**Crystals that contain zinc: calculated density, mean nearest-neighbour distance and band gap**

Listed here are 8 crystals that contain zinc together with their density, mean nearest-neighbour distance and band gap, as calculated in Quantum ESPRESSO at the PBEsol level.

```json
[
  {"crystal": "ZnBe2Cl6", "structure": "C222", "density (g/cm³)": 1.98, "mean nearest-neighbour distance (Å)": 2.0464, "band gap (eV)": 4.799},
  {"crystal": "Mg5Zn3O8", "structure": "I4/mmm", "density (g/cm³)": 4.87, "mean nearest-neighbour distance (Å)": 2.1094, "band gap (eV)": 2.000},
  {"crystal": "Zn3CdSe4", "structure": "P3m1", "density (g/cm³)": 5.47, "mean nearest-neighbour distance (Å)": 2.4600, "band gap (eV)": 0.801},
  {"crystal": "ZnHgPbSe3", "structure": "P3m1", "density (g/cm³)": 6.71, "mean nearest-neighbour distance (Å)": 2.6058, "band gap (eV)": 0.564},
  {"crystal": "Zn5Cd2Te6S", "structure": "R3m", "density (g/cm³)": 5.64, "mean nearest-neighbour distance (Å)": 2.6009, "band gap (eV)": 0.184},
  {"crystal": "LiZn2Ag", "structure": "Heusler", "density (g/cm³)": 7.10, "mean nearest-neighbour distance (Å)": 2.6525, "band gap (eV)": 0.000},
  {"crystal": "ZnNiPd2", "structure": "P4/mmm", "density (g/cm³)": 10.69, "mean nearest-neighbour distance (Å)": 2.5723, "band gap (eV)": 0.000},
  {"crystal": "ZnAl4Ag2Pd", "structure": "Amm2", "density (g/cm³)": 6.59, "mean nearest-neighbour distance (Å)": 2.6282, "band gap (eV)": 0.000}
]
```

On the whole, the density tends to be lower where the band gap is larger. ZnHgPbSe3 does not follow this pattern: its band gap is larger than that of Zn5Cd2Te6S (0.564 eV against 0.184 eV), yet its density is higher (6.71 g/cm³ against 5.64 g/cm³).